Here we look at 7 crystals that contain selenium. For each one, PBE+D3(BJ) calculations in VASP 6.6.1 gave the minimum direct gap and effective electron mass shown in the table. The structures themselves were relaxed with PBEsol, not with the method used for the values.

```
crystal      structure  minimum direct gap (eV)  electron mass (mₑ)
RbSeCF3         P2_1/c                    3.739                0.48
Mg7PbTe2Se6       Amm2                    2.041                0.57
Zn5Se4S            R3m                    1.405                0.12
ZnCdTeSe          Pmm2                    0.671                0.07
Zn3Hg2SeS4         R3m                    0.551                0.08
Zn4TeSeS2         P3m1                    0.448                0.13
Cd3HgSe2S2        Pmm2                    0.362                0.05
```

Among these crystals, Cd3HgSe2S2 has the smallest effective electron mass (0.05 mₑ) and Mg7PbTe2Se6 the largest (0.57 mₑ). In most cases a crystal with a larger effective electron mass than another also has a larger minimum direct gap. One pair that goes against it is Zn4TeSeS2 (effective electron mass 0.13 mₑ, minimum direct gap 0.448 eV) and ZnCdTeSe (effective electron mass 0.07 mₑ, minimum direct gap 0.671 eV). Zn4TeSeS2 has the larger effective electron mass, yet its minimum direct gap is smaller.

Whether all of these crystals can be made is beyond what such calculations show, and some are only known on paper.